# Table of lattice parameter a, shear modulus and density of states near the Fermi level for a set of crystals with the rock-salt structure

The following table gives calculated values for 14 crystals with the rock-salt structure. The lattice parameter a, shear modulus and density of states near the Fermi level were computed with r2SCAN, and all runs were performed with VASP.

| crystal | a (Å) | shear modulus (GPa) | DOS within 0.2 eV of the Fermi level (states/eV per atom) |
|---|---|---|---|
| SiC | 4.030 | 246.02 | 0.098 |
| TaC | 4.468 | 227.30 | 0.305 |
| MoC | 4.362 | 171.81 | 0.615 |
| TiP | 4.983 | 89.14 | 0.642 |
| ThC | 5.363 | 78.26 | 0.385 |
| ScS | 5.218 | 58.09 | 0.521 |
| AlP | 5.042 | 55.68 | 0.281 |
| TaAs | 5.243 | 55.23 | 0.781 |
| YS | 5.523 | 49.57 | 0.439 |
| LaS | 5.883 | 42.53 | 0.552 |
| PtSe | 5.249 | 38.47 | 0.486 |
| TiGe | 5.176 | 35.00 | 0.254 |
| PdSe | 5.254 | 29.95 | 0.562 |
| InSb | 6.087 | 19.83 | 0.609 |

Where the lattice parameter a is larger, the shear modulus is usually lower. The comparison of ThC with TiGe runs against this tendency. Although the lattice parameter a of ThC is larger, at 5.363 Å compared with 5.176 Å, its shear modulus of 78.26 GPa is higher than the 35.00 GPa of TiGe. Taking separately the 4 crystals that contain carbon, one obtains a mean shear modulus of 180.85 GPa. The other crystals give a mean of 47.35 GPa.